We calculate the energy above the bulk and layer spacing of 15 sheets that contain oxygen with PET-MAD-S 1.6+D3(BJ), using UPET 0.3.1, and collect the results in the table below.

| crystal | form | energy above the bulk (J/m²) | layer spacing (Å) |
|---|---|---|---|
| In2BrClO2 | 2 layers | 0.2 | 8.3167 |
| ZrP2H2O6 | 2 layers | 0.3 | 5.4339 |
| SnO | 2 layers | 0.3 | 5.7796 |
| V2O5 | 2 layers | 0.4 | 7.0704 |
| Tl2O | 4 layers | 0.4 | 6.3920 |
| SnO2 | 5 layers | 0.4 | 4.4451 |
| Bi2BrClO2 | 2 layers | 0.4 | 7.8386 |
| CaCl2O4 | 2 layers | 0.4 | 6.1742 |
| SnPbO2 | 2 layers | 0.4 | 4.9225 |
| PtO2 | 4 layers | 0.4 | 4.0870 |
| SnPb3O4 | 2 layers | 0.5 | 5.9364 |
| ZnH2O2 | 2 layers | 0.6 | 4.5728 |
| MgH2O2 | 2 layers | 0.6 | 4.6319 |
| GaInO2 | 4 layers | 0.6 | 6.4681 |
| ScHO2 | 3 layers | 0.9 | 6.3820 |

In2BrClO2 has the largest layer spacing in the table (8.3167 Å), and PtO2 has the smallest layer spacing (4.0870 Å). We find no clear connection between the energy above the bulk and the layer spacing here.